Here we have calculated the elastic constant C33, elastic constant C13 and minimum optical phonon frequency for 14 crystals that contain tantalum, using LDA as the method and the unnamed code as the program, and collected the results in a table.

\begin{tabular}{lrrrr}
\hline
crystal & structure & C33 (GPa) & C13 (GPa) & min. optical phonon at Γ (cm⁻¹) \\
\hline
Na2TaNbO6 & P4/mmm & 483.97 & 77 & -145.33 \\
KNaTaNbO6 & R3 & 254.83 & 85 & 52.07 \\
YTaC2 & R-3m & 450.68 & 138 & 148.10 \\
Ta2VN3 & R32 & 910.12 & 170 & 234.05 \\
Ta2NbN3 & R32 & 875.87 & 168 & 224.51 \\
Cs2RbTaS8 & I-42m & 45.08 & 10 & 20.28 \\
Rb2TaNbO6 & P4/mmm & 448.07 & 89 & -183.33 \\
NaLiTaNbO6 & R3 & 239.50 & 78 & 134.05 \\
NaTaNbCuO6 & R3 & 262.02 & 144 & 80.47 \\
TaGeC2 & P6\_3mc & 352.27 & 102 & 49.13 \\
TiTaNbC3 & P3m1 & 567.84 & 195 & 120.98 \\
TaCu & WC type & 328.74 & 108 & 116.20 \\
Ta2WN3 & R32 & 840.69 & 224 & 178.38 \\
Cs2TaNbO6 & P4/mmm & 399.34 & 103 & -308.57 \\
\hline
\end{tabular}

As a rule of thumb for this table, a higher elastic constant C13 mostly comes with a higher minimum optical phonon frequency, even if not every pair of crystals follows it. We should not expect the rule to hold for every pair. For Cs2TaNbO6 and NaLiTaNbO6, the elastic constant C13 values are 103 GPa and 78 GPa, so Cs2TaNbO6 has the higher one, but the minimum optical phonon frequency values are -308.57 cm⁻¹ and 134.05 cm⁻¹, and the minimum optical phonon frequency of Cs2TaNbO6 is lower. Among the crystals listed, 3 contain nitrogen. Their minimum optical phonon frequency averages 212.31 cm⁻¹, compared with 7.64 cm⁻¹ for the others. Looking only at the elastic constant C13, we could hardly tell TaGeC2 (102 GPa) from Cs2TaNbO6 (103 GPa). Their minimum optical phonon frequency, on the other hand, is clearly different, with 49.13 cm⁻¹ and -308.57 cm⁻¹. If we sort the table by minimum optical phonon frequency, Ta2VN3 comes out on top with 234.05 cm⁻¹, and Cs2TaNbO6 sits at the bottom with -308.57 cm⁻¹.

Before moving on, check the sign of every phonon frequency in the table. A negative entry is the usual way of writing an imaginary frequency, and such a frequency means the structure is not stable in this form.